Calculations with MACE-MPA-0 in MACE supply the formation energy, density and mean nearest-neighbour distance of 10 crystals that contain tellurium, and these values make up the table below. Unlike the other columns, the mean atomic mass is not calculated but obtained from the formula of each crystal.

| crystal | structure | formation energy (eV/atom) | mean atomic mass (u) | density (g/cm³) | mean nearest-neighbour distance (Å) |
|---|---|---|---|---|---|
| Zn6TeSe3S2 | Pm | -0.686 | 68.41 | 4.854 | 2.4290 |
| AlCuTe2 | Ama2 | -0.336 | 86.43 | 5.081 | 2.5990 |
| Hf2Ge2TeO | P4mm | -0.915 | 107.64 | 9.756 | 2.6189 |
| Zn2GaCuTe4 | I-42m | -0.402 | 96.80 | 5.512 | 2.6386 |
| Mg3HgTe2SeS | P3m1 | -0.868 | 79.97 | 4.355 | 2.6481 |
| ScCuTe2 | P3m1 | -0.787 | 90.93 | 5.744 | 2.6655 |
| HgCdTe2 | Ima2 | -0.341 | 142.05 | 6.393 | 2.8777 |
| BaBeTe2 | R-3m | -0.590 | 100.39 | 5.613 | 2.9724 |
| Bi2SbTe2S | P-3m1 | -0.096 | 137.83 | 7.601 | 3.0616 |
| DyTlTeSe | R3m | -1.241 | 143.36 | 7.316 | 3.0831 |

In most cases, the crystals whose mean atomic mass is higher are also those whose density is higher. One exception is HgCdTe2. Its mean atomic mass of 142.05 u exceeds the 107.64 u of Hf2Ge2TeO, while its density, at 6.393 g/cm³, is lower than that of Hf2Ge2TeO, at 9.756 g/cm³.

HgCdTe2 is the less dense of the two, although its atoms are heavier. The reason is that they take up more room: the volume per atom is 36.9 Å³ for HgCdTe2 against 18.3 Å³ for Hf2Ge2TeO. Since density is the mean atomic mass divided by the volume per atom, this accounts fully for the difference. The density ranges from 4.355 g/cm³ for Mg3HgTe2SeS to 9.756 g/cm³ for Hf2Ge2TeO.